Below are 13 crystals of space group Amm2 that contain boron with their density and net spin moment per atom, all computed at the PBE level using VASP.

```json
[
  {"crystal": "FeCoB", "density (g/cm³)": 7.86, "net moment per atom (μB)": 0.97},
  {"crystal": "Fe3Co5B4", "density (g/cm³)": 7.93, "net moment per atom (μB)": 0.92},
  {"crystal": "Fe4NiPdPt2B4", "density (g/cm³)": 10.91, "net moment per atom (μB)": 0.73},
  {"crystal": "FeNiB", "density (g/cm³)": 7.80, "net moment per atom (μB)": 0.65},
  {"crystal": "MnFe3Ni2B6", "density (g/cm³)": 6.90, "net moment per atom (μB)": 0.52},
  {"crystal": "Fe5CoB6", "density (g/cm³)": 7.01, "net moment per atom (μB)": 0.51},
  {"crystal": "MnCoB2", "density (g/cm³)": 6.98, "net moment per atom (μB)": 0.44},
  {"crystal": "FePdB2", "density (g/cm³)": 8.20, "net moment per atom (μB)": 0.36},
  {"crystal": "FePtB2", "density (g/cm³)": 11.94, "net moment per atom (μB)": 0.32},
  {"crystal": "FeNiB2", "density (g/cm³)": 7.05, "net moment per atom (μB)": 0.29},
  {"crystal": "Fe3Ni2IrB6", "density (g/cm³)": 8.90, "net moment per atom (μB)": 0.22},
  {"crystal": "Fe3CoNi2B6", "density (g/cm³)": 7.12, "net moment per atom (μB)": 0.21},
  {"crystal": "FeCoB2", "density (g/cm³)": 7.20, "net moment per atom (μB)": 0.20}
]
```

For these crystals, knowing the density says little about the net spin moment per atom. Compare FeCoB and FeNiB. Their densities are close, 7.86 g/cm³ and 7.80 g/cm³, yet their net spin moments per atom are 0.97 μB and 0.65 μB.

Averaged over the 6 entries that contain cobalt, the density is 7.35 g/cm³. For the rest it is 8.81 g/cm³. Of all entries, FePtB2 has the highest density, at 11.94 g/cm³, and MnFe3Ni2B6 the lowest, at 6.90 g/cm³.